### Computed mean nearest-neighbour distance, density and formation energy for a set of crystals that contain cobalt

For 10 crystals that contain cobalt, the mean nearest-neighbour distance, density and formation energy were calculated with PBEsol. The program used was VASP 6.6.1. The table below shows the results.

| crystal | mean nearest-neighbour distance (Å) | density (g/cm³) | formation energy (eV/atom) |
|---|---|---|---|
| Co3W (P6_3/mmc) | 2.4632 | 13.4 | −0.14 |
| Lu3CoPt2Bi3 (Imm2) | 2.7502 | 13.0 | −0.82 |
| Fe2CoPt (P-6m2) | 2.4963 | 12.3 | 0.07 |
| Co2NiCu2Ru3 (C222) | 2.5207 | 10.7 | 0.22 |
| Co5CuAg2 (P3m1) | 2.4784 | 9.8 | 0.26 |
| Fe2Co (I4/mmm) | 2.4294 | 9.0 | 0.09 |
| MnFeCo2Ni (Fmm2) | 2.3926 | 9.0 | 0.10 |
| Co2O3 (Ia-3) | 1.8376 | 6.4 | −1.07 |
| Co2NiRuSi8 (I4/mmm) | 2.3175 | 5.3 | −0.50 |
| LaCoP3 (C2/m) | 2.2745 | 4.7 | −0.53 |

When the crystals are compared by density, those with a higher density mostly also have a larger mean nearest-neighbour distance. Compare Co3W and Co2NiCu2Ru3. Co3W has the higher density, 13.4 g/cm³ against 10.7 g/cm³. Its mean nearest-neighbour distance, however, is smaller: 2.4632 Å against 2.5207 Å.